All values in this table were calculated with PBE+D3(BJ), using the unnamed code. It covers the elastic constant C12, elastic constant C44 and density of 9 crystals that contain tungsten.

```
crystal            C12 (GPa)  C44 (GPa)  density (g/cm³)
NbWTeS3 (P3m1)          91.3      18.55            7.202
ZrWS4 (P-3m1)           67.7       7.77            5.760
NbWMo2S8 (P-6m2)        58.5      17.02            5.688
ReWSeS3 (P3m1)          57.2      23.08            8.390
TaWSeS3 (P3m1)          54.1      14.41            8.002
W2Mo2TeSe7 (P3m1)       37.3      23.28            8.451
NbWTe2S2 (P3m1)         33.9       3.16            7.777
WTeSe (P-6m2)           29.6      27.09            9.841
WMoTe4 (P-6m2)          27.1      30.71            9.024
```

The upper end of the density range was 9.841 g/cm³, for WTeSe. The lower end was 5.688 g/cm³, for NbWMo2S8. As a rule, where the elastic constant C12 was higher, the density was lower. NbWTeS3 and NbWMo2S8 went against this trend. NbWTeS3 had the higher elastic constant C12 of the two (91.3 GPa against 58.5 GPa), yet its density was higher: 7.202 g/cm³ against 5.688 g/cm³. The mean density was 7.136 g/cm³ among the 6 crystals that contain sulfur and 9.105 g/cm³ among the rest.